The following table lists 8 crystals of space group I4/m together with their formation energy, longitudinal speed of sound and elastic constant C33, values that were obtained from MACE-MPA-0 calculations carried out in MACE.

| crystal | formation energy (eV/atom) | longitudinal speed of sound (km/s) | C33 (GPa) |
|---|---|---|---|
| Ti5CN4 | -1.6381 | 10.028 | 588.59 |
| YSc4N5 | -1.8779 | 9.016 | 352.90 |
| Zr5CN4 | -1.6181 | 7.938 | 502.96 |
| Hf5CN4 | -1.7057 | 6.130 | 564.87 |
| Ni4Re | -0.0347 | 5.928 | 380.65 |
| Sr2TiIrS6 | -1.1554 | 4.984 | 112.45 |
| Na4RuO4 | -1.3876 | 4.702 | 98.52 |
| Au4TeSe5 | 0.0435 | 3.415 | 134.69 |

Within this set, Au4TeSe5 has the highest formation energy, at 0.0435 eV/atom, whereas YSc4N5 has the lowest formation energy, at -1.8779 eV/atom. Broadly speaking, the longitudinal speed of sound falls as the formation energy rises in this set, so that crystals with a higher formation energy mostly show a lower longitudinal speed of sound. The comparison between Ni4Re and Na4RuO4 does not fit this picture. The formation energy of Ni4Re is -0.0347 eV/atom, higher than the -1.3876 eV/atom of Na4RuO4, but the longitudinal speed of sound of Ni4Re is higher, at 5.928 km/s compared with 4.702 km/s. The series Ti5CN4 -1.6381 eV/atom, Zr5CN4 -1.6181 eV/atom, Hf5CN4 -1.7057 eV/atom replaces one element by its heavier counterparts in the same group, but the formation energy does not change monotonically along it. The 4 crystals that contain nitrogen have a mean formation energy of -1.7100 eV/atom, while the remaining ones have a mean of -0.6335 eV/atom.